### Nitrogen vacancies: outward shift of the neighbours and maximum gap near the Fermi level

This table covers 9 nitrogen vacancies. It gives their outward shift of the neighbours and maximum gap near the Fermi level, calculated with LDA. The program was VASP.

| crystal | crystal structure | defect | mean outward shift of neighbours (Å) | max. gap near the Fermi level (eV) |
|---|---|---|---|---|
| SiGeN2O | Cm | N vacancy (next to 2 Ge and 1 Si), cell of 29 atoms | -0.112 | 1.433 |
| Al7GaN8 | Cm | N vacancy (site 2 of 8), cell of 31 atoms | -0.064 | 1.995 |
| AlGaB2N4 | P3m1 | N vacancy (next to 4 B), cell of 31 atoms | 0.173 | 0.778 |
| AlGa2In3N6 | P31m | N vacancy (next to 1 Ga and 3 In), cell of 35 atoms | -0.095 | 1.477 |
| MgGeN2 | Pna2_1 | N vacancy (site 1 of 2), cell of 31 atoms | -0.021 | 1.486 |
| InN | wurtzite | N vacancy, cell of 35 atoms | -0.062 | 0.890 |
| ScAl5N6 | R3 | N vacancy (site 2 of 4), cell of 23 atoms | -0.040 | 1.582 |
| Si5GeN8 | Pm | N vacancy (site 2 of 8), cell of 27 atoms | -0.107 | 1.496 |
| InAlN2 | I-42d | N vacancy, cell of 31 atoms | 0.185 | 1.740 |

No consistent relation between the outward shift of the neighbours and the maximum gap near the Fermi level appears in this set. Of all entries, the N vacancy in InAlN2 has the largest outward shift of the neighbours: 0.185 Å. At the other end is the N vacancy in SiGeN2O, with -0.112 Å.